## Young's modulus and volume per atom of crystals of three elements, calculated

This memo covers 13 crystals of three elements. For each, Young's modulus and volume per atom were calculated with PET-OMat-S+D3(BJ), using UPET 0.3.1.

```
crystal,Young's modulus (GPa),volume per atom (Å³)
KBaI3 (Pnma),11,47.52
K4SeS (P4/mmm),22,34.83
BiSbSe3 (Cm),50,27.38
In5AsP4 (I-4),77,26.14
As2Te2Se (R-3m),60,25.73
Cd4SnS6 (Cc),46,24.39
Al6Se5S (Cm),43,23.99
ZnCdCl4 (P2/m),26,23.33
SnPbO2 (P4mm),62,18.44
LaLu3N4 (Pm-3m),286,14.48
Y3Sc4N7 (C2/m),328,12.59
AlGa4N5 (Cm),277,11.29
InB5N6 (P-62m),210,9.87
```

In most cases, a larger volume per atom goes with a lower Young's modulus. In5AsP4 and ZnCdCl4 do not fit. With 26.14 Å³ against 23.33 Å³, In5AsP4 has the larger volume per atom. Its Young's modulus, 77 GPa, is nonetheless higher than that of ZnCdCl4, 26 GPa.

The Young's modulus ranges from 11 GPa for KBaI3 to 328 GPa for Y3Sc4N7. Grouped by whether they contain nitrogen: mean Young's modulus is 275 GPa for the 4 that do and 44 GPa for those that do not.